Computed elastic constant C44, volume per atom and Poisson's ratio for crystals of space group P-43m

Listed below are the elastic constant C44, volume per atom and Poisson's ratio of 7 crystals of space group P-43m, as calculated with LDA using GPAW. The mean atomic mass depends only on the chemical formula and is therefore not a result of the calculations.

| crystal | C44 (GPa) | mean atomic mass (u) | volume per atom (Å³) | Poisson's ratio |
|---|---|---|---|---|
| NbAg3S4 | 10 | 68.09 | 24.807 | 0.30 |
| Al4As3P | 56 | 45.46 | 21.782 | 0.27 |
| Sn3As4 | 32 | 93.69 | 26.191 | 0.27 |
| Ge3As4 | 40 | 73.94 | 22.144 | 0.26 |
| NbCu3S4 | 22 | 51.47 | 19.179 | 0.25 |
| Si7Sn | 65 | 39.41 | 21.196 | 0.24 |
| Si3As4 | 54 | 54.85 | 20.724 | 0.24 |

Where the volume per atom is larger, the Poisson's ratio is mostly higher too. An exception to this trend is Si7Sn: its volume per atom is larger than that of NbCu3S4 (21.196 Å³ vs 19.179 Å³), yet its Poisson's ratio is lower (0.24 vs 0.25).